Using the unnamed code and HSE06, we obtained the density, density of states near the Fermi level and volume per atom of 11 crystals that contain boron, listed in the table that follows. We include the mean atomic mass for reference. It is obtained from the formula, not computed. The calculations do not establish that every crystal in this set can be made. Some exist only on paper.

| crystal | density (g/cm³) | mean atomic mass (u) | DOS within 0.2 eV of the Fermi level (states/eV per atom) | volume per atom (Å³) |
|---|---|---|---|---|
| Mn2B (I4/mcm) | 8.004 | 40.23 | 0.459 | 8.35 |
| VB (Cmcm) | 5.823 | 30.88 | 0.213 | 8.80 |
| MoB (Cmcm) | 8.736 | 53.38 | 0.342 | 10.15 |
| Rh2B (Pnnm) | 10.241 | 72.21 | 0.520 | 11.71 |
| TaB (rock salt) | 13.291 | 95.88 | 0.142 | 11.98 |
| HfB (Cmcm) | 12.149 | 94.65 | 0.322 | 12.94 |
| GeB (Iba2) | 5.277 | 41.72 | 0.103 | 13.13 |
| Ga3BAs3N (Cm) | 5.422 | 57.34 | 0.027 | 17.56 |
| Ga3BSb3N (Cm) | 5.722 | 74.91 | 0.161 | 21.74 |
| Ga3InBSb5 (R3m) | 5.630 | 94.36 | 0.029 | 27.83 |
| Ga3InBBi5 (R3m) | 7.412 | 137.97 | 0.084 | 30.91 |

Rh2B has the highest density of states near the Fermi level in the table, at 0.520 states/eV per atom, and Ga3BAs3N has the lowest density of states near the Fermi level, at 0.027 states/eV per atom. Crystals with a larger volume per atom mostly show a lower density of states near the Fermi level, although not every pair need follow this. Rh2B and VB run against this pattern. Rh2B has the larger volume per atom (11.71 Å³ vs. 8.80 Å³), and still its density of states near the Fermi level, 0.520 states/eV per atom, is higher than the 0.213 states/eV per atom found for VB. A second exception is Ga3BSb3N, which has a larger volume per atom than GeB (21.74 Å³ against 13.13 Å³), yet its density of states near the Fermi level is higher than that of GeB (0.161 states/eV per atom against 0.103 states/eV per atom). Averaged over the 4 crystals that contain gallium, the density of states near the Fermi level is 0.075 states/eV per atom. For the remaining crystals it is 0.300 states/eV per atom.